The table lists the calculated elastic constant C44, elastic constant C13 and Poisson's ratio of 17 crystals that contain copper, obtained with SevenNet-l3i5 in SevenNet.

```
crystal             C44 (GPa)  C13 (GPa)  Poisson's ratio
CoCuPt (P3m1)            55.6        189            0.378
CoCuPt2 (I-4m2)          78.2        184            0.401
ZnCuO2 (I4_1/amd)        65.6        163            0.393
NbCuO3 (R-3c)            57.1        157            0.384
CuIr (NiAs type)         45.6        145            0.360
CuO (P4_2/mmc)           11.4        119            0.424
GaInCu2O4 (P-3m1)        26.8        106            0.360
TiCuSb (P6_3/mmc)        43.7        100            0.392
GaCuO2 (P3m1)            15.2         98            0.410
AlCuO2 (R-3m)            33.5         95            0.315
Al4CuRu (I422)           30.1         81            0.389
Ni2CuSn3 (R-3c)          47.1         75            0.405
NiCu2AuSn4 (P3m1)        26.6         65            0.389
ZrCdCu2Se4 (I-42m)       15.8         48            0.403
GaCuS2 (P6_3/mmc)         4.5         46            0.381
CuInS2 (P6_3/mmc)         3.9         46            0.391
AlCuSe2 (R-3m)            6.6         42            0.368
```

In the table, the highest elastic constant C13 belongs to CoCuPt (189 GPa) and the lowest elastic constant C13 to AlCuSe2 (42 GPa). As a tendency, a higher elastic constant C13 is found together with a higher elastic constant C44. One exception is Ni2CuSn3, whose elastic constant C44 (47.1 GPa) is higher than that of CuO (11.4 GPa) while its elastic constant C13 (75 GPa) is lower than that of CuO (119 GPa).